Here we have 7 films with (010) faces that contain oxygen, and the table gives their ionisation energy, surface energy, electron affinity and band gap as we calculate them with LDA in Quantum ESPRESSO.

```
crystal        crystal structure    film  ionisation energy (eV)  surface energy (J/m²)  electron affinity (eV)  band gap (eV)
Sr3Ca2O5(010)               C2/m   3.5 Å                     3.7                    1.2                     1.6           2.12
HfO2(010)                 P2_1/c  10.3 Å                     3.9                    3.0                     2.0           1.82
Na2SO4(010)                 Fddd  11.9 Å                     6.8                    0.5                     2.2           4.60
ZrHfO4(010)                 Pmmn   5.3 Å                     4.9                    2.0                     2.4           2.45
SiGeN2O(010)                  Cc   5.6 Å                     6.6                    2.1                     4.6           2.02
HfTiO4(010)                   Pc  14.7 Å                     7.6                    1.4                     5.0           2.65
Hf3TiO8(010)                Immm  10.0 Å                     7.5                    1.4                     5.3           2.22
```

If we compare any two crystals, the one with the larger band gap most often has the lower surface energy. Take ZrHfO4(010) and Sr3Ca2O5(010). The band gap of ZrHfO4(010) is larger, 2.45 eV against 2.12 eV, but its surface energy, 2.0 J/m², is higher than that of Sr3Ca2O5(010), 1.2 J/m². The band gap runs from 1.82 eV for HfO2(010) up to 4.60 eV for Na2SO4(010).